Calculated substitution energy, distance to the site's neighbours and density of states near the Fermi level of cadmium-doped crystals

The table lists the substitution energy, distance to the site's neighbours and density of states near the Fermi level of 13 cadmium-doped crystals. We calculate all values with PBEsol in VASP.

| crystal | crystal structure | defect | substitution energy (eV) | mean distance to neighbours (Å) | DOS within 0.4 eV of the Fermi level (states/eV per atom) |
|---|---|---|---|---|---|
| AlGa2AsN2 | P3m1 | Cd-doped, cell of 24 atoms | 1.81 | 2.248 | 0.09 |
| Au5Sb | R32 | Cd-doped, cell of 24 atoms | -0.82 | 2.912 | 0.30 |
| GaInSbP | P3m1 | Cd-doped, cell of 36 atoms | -0.01 | 2.659 | 0.19 |
| InAg3 | Cu3Au type | Cd-doped, cell of 32 atoms | -0.08 | 2.918 | 0.30 |
| Sb2Te3 | C2/m | Cd-doped, cell of 30 atoms | -0.42 | 3.076 | 0.54 |
| Al4CuPt | P4/mmm | Cd-doped, cell of 24 atoms | 1.06 | 2.703 | 0.34 |
| AlGa3PN3 | P3m1 | Cd-doped, cell of 32 atoms | 1.10 | 2.194 | 0.07 |
| ZnAl4Ni | I422 | Cd-doped, cell of 24 atoms | 1.24 | 2.635 | 0.38 |
| NbZn3 | Cu3Au type | Cd-doped, cell of 32 atoms | 0.67 | 2.801 | 0.36 |
| InIr3 | Cu3Au type | Cd-doped, cell of 32 atoms | 0.82 | 2.785 | 0.99 |
| LaMg2 | cubic Laves | Cd-doped, cell of 24 atoms | -0.54 | 3.033 | 0.97 |
| CaMgNi4 | F-43m | Cd-doped, cell of 24 atoms | 0.27 | 2.898 | 0.92 |
| Al5Ag | C2/m | Cd-doped, cell of 36 atoms | 0.61 | 2.897 | 0.37 |

A larger distance to the site's neighbours mostly goes with a lower substitution energy in this set. Cd-doped NbZn3 and Cd-doped GaInSbP illustrate a departure: the distance to the site's neighbours is 2.801 Å for Cd-doped NbZn3 and 2.659 Å for Cd-doped GaInSbP, but the substitution energy of Cd-doped NbZn3 (0.67 eV) is higher than that of Cd-doped GaInSbP (-0.01 eV). The distance to the site's neighbours ranges from 2.194 Å for Cd-doped AlGa3PN3 to 3.076 Å for Cd-doped Sb2Te3. The defects here are neutral. Their energies assume that atoms are exchanged with the pure elements.